**Films with (100) faces and their calculated density of states near the Fermi level and surface energy**

This table contains the density of states near the Fermi level and surface energy of 14 films with (100) faces. All values were obtained from calculations with PBEsol in Quantum ESPRESSO.

```
crystal       crystal structure    film  DOS within 0.2 eV of the Fermi level (states/eV per atom)  surface energy (J/m²)
TiCd(100)                P4/nmm   4.3 Å                                                      1.227                  1.596
ZrTaN(100)               P4/nmm   6.2 Å                                                      1.043                  2.380
InHg2(100)               I4/mmm   3.7 Å                                                      0.562                  0.487
PtBi2(100)               I4/mmm   5.1 Å                                                      0.538                  0.811
Ba2Ca5(100)                C2/m  19.7 Å                                                      1.488                  0.470
Y3Au2(100)               P4/mbm  12.1 Å                                                      1.146                  1.273
RhRu(100)                    C2   9.1 Å                                                      1.242                  3.192
TiGaSb(100)                Fdd2   3.9 Å                                                      0.650                  1.236
Zr5C2N3(100)               C2/m   7.3 Å                                                      0.275                  2.114
TiNbSi4(100)               Pmma   7.1 Å                                                      0.451                  1.732
TaWSi4(100)                Cmmm   6.9 Å                                                      0.719                  2.490
CuAg2Sn(100)             Pmn2_1   4.6 Å                                                      0.492                  0.850
PtRu(100)                Pmn2_1   5.4 Å                                                      1.546                  2.868
TiNb(100)                  Cmmm   4.8 Å                                                      1.485                  2.099
```

The density of states near the Fermi level ranges from 0.275 states/eV per atom for Zr5C2N3(100) to 1.546 states/eV per atom for PtRu(100). Within this table, the surface energy and the density of states near the Fermi level show no clear relation to each other.